## Lattice parameter c, density and volume per atom for crystals with the rutile structure: calculated values

Below, the lattice parameter c, density and volume per atom are listed for 16 crystals with the rutile structure. These values were obtained from calculations with MACE-MPA-0 in MACE. The mean atomic mass is listed for reference. It follows from the formula and is not a result of the calculations.

| crystal | c (Å) | mean atomic mass (u) | density (g/cm³) | volume per atom (Å³) |
|---|---|---|---|---|
| MgH2 | 3.0283 | 8.77 | 1.4 | 10.137 |
| MgC2 | 5.0137 | 16.11 | 2.1 | 12.775 |
| MgF2 | 3.1013 | 20.77 | 3.0 | 11.422 |
| ZnH2 | 2.7922 | 22.47 | 4.2 | 8.857 |
| VF2 | 3.2610 | 29.65 | 3.8 | 13.024 |
| CoF2 | 3.2427 | 32.31 | 4.3 | 12.445 |
| TiS2 | 3.4160 | 37.33 | 3.2 | 19.615 |
| V2N | 2.9420 | 38.63 | 5.9 | 10.807 |
| RhO2 | 3.1230 | 44.97 | 6.8 | 10.925 |
| PdO2 | 3.1576 | 46.14 | 6.7 | 11.365 |
| SnS2 | 3.8095 | 60.94 | 4.2 | 24.189 |
| Zr2N | 3.2975 | 65.48 | 6.7 | 16.251 |
| IrS2 | 3.7500 | 85.45 | 8.0 | 17.698 |
| SnSe2 | 4.1364 | 92.22 | 5.4 | 28.291 |
| CaI2 | 4.6871 | 97.96 | 3.7 | 43.954 |
| OsSe2 | 3.8734 | 116.06 | 9.3 | 20.638 |

The mean atomic mass and the density broadly rise together: the crystals with a higher mean atomic mass mostly have a higher density. Against this tendency, CaI2 has a higher mean atomic mass than V2N (97.96 u against 38.63 u) and still a lower density (3.7 g/cm³ against 5.9 g/cm³). That CaI2 is less dense than V2N, despite its heavier atoms, follows from the room they take up: 43.954 Å³ per atom, compared with 10.807 Å³. Density equals mean atomic mass divided by volume per atom, and the difference in volume is the larger effect here. The tendency is also broken by SnSe2 and RhO2. Although a higher mean atomic mass is found for SnSe2 (92.22 u, compared with 44.97 u for RhO2), its density, 5.4 g/cm³, is lower than the 6.8 g/cm³ of RhO2. For SnSe2 a volume per atom of 28.291 Å³ is found, compared with 10.925 Å³ for RhO2. Density being the mean atomic mass over the volume per atom, this larger volume accounts for SnSe2 being less dense than RhO2 despite its heavier atoms. The 3 crystals that contain magnesium have a mean density of 2.2 g/cm³, and the others one of 5.6 g/cm³.